### Mean nearest-neighbour distance and surface energy of films with (11-20) faces that contain ruthenium

Each row of the table is one of 11 films with (11-20) faces that contain ruthenium, and the columns give the mean nearest-neighbour distance and surface energy. These values were obtained by calculation with SevenNet-l3i5 in SevenNet 0.13.0.

| crystal | crystal structure | film | mean nearest-neighbour distance (Å) | surface energy (J/m²) |
|---|---|---|---|---|
| IrRu(11-20) | R-3m | 8.0 Å | 2.64 | 2.846 |
| Ru(11-20) | hcp | 9.5 Å | 2.64 | 3.177 |
| RuMo(11-20) | WC type | 6.9 Å | 2.60 | 2.642 |
| PtRu(11-20) | WC type | 8.2 Å | 2.58 | 1.686 |
| TiNbAl2Ru4(11-20) | R-3m | 4.3 Å | 2.50 | 2.338 |
| Al4CuRu(11-20) | R-3m | 8.2 Å | 2.49 | 1.257 |
| CoRu(11-20) | R-3m | 9.0 Å | 2.48 | 2.606 |
| Al4CoRu(11-20) | R-3m | 8.1 Å | 2.41 | 1.233 |
| CoRuSi2Sb2(11-20) | R3m | 8.3 Å | 2.39 | 0.932 |
| Co3Ru4(11-20) | R-3m | 3.9 Å | 2.33 | 2.795 |
| MgRuN2(11-20) | R3m | 4.9 Å | 1.88 | 0.666 |

Compare Al4CuRu(11-20) and CoRu(11-20). Their mean nearest-neighbour distance is almost identical (2.49 Å and 2.48 Å), while their surface energy differs clearly (1.257 J/m² and 2.606 J/m²). There is a tendency here, though not a strict law. A larger mean nearest-neighbour distance generally goes with a higher surface energy. Not every pair follows this rule. PtRu(11-20) has a larger mean nearest-neighbour distance than Co3Ru4(11-20) (2.58 Å against 2.33 Å), yet its surface energy is lower: 1.686 J/m² against 2.795 J/m².